# Table of volume per atom and formation energy, crystals that contain arsenic

Calculations with WC in SIESTA 5.4.2 gave the volume per atom and formation energy shown here. The set covers 10 crystals that contain arsenic.

```
crystal,structure,volume per atom (Å³),formation energy (eV/atom)
NiCu3As2,P-4m2,13.553,-0.0130
Cd2GeSnAs4,I-4,26.987,-0.0597
Mg4In8Sb3As,Cm,25.503,-0.0917
NaAuAs,P6_3/mmc,22.351,-0.2096
GaIn4AsP4,R3m,25.365,-0.2119
AlIn3As4,R3m,27.249,-0.2527
SrAs2S6,P-31m,23.682,-0.3443
AlGaAsP,R3m,21.910,-0.4285
K4ZnAs2,C222_1,32.693,-0.4665
ZrAs,P6_3/mmc,20.082,-1.2317
```

No clear trend links the volume per atom to the formation energy here. Calculations like these do not tell whether a crystal can actually be made. Several of the crystals here exist only on paper.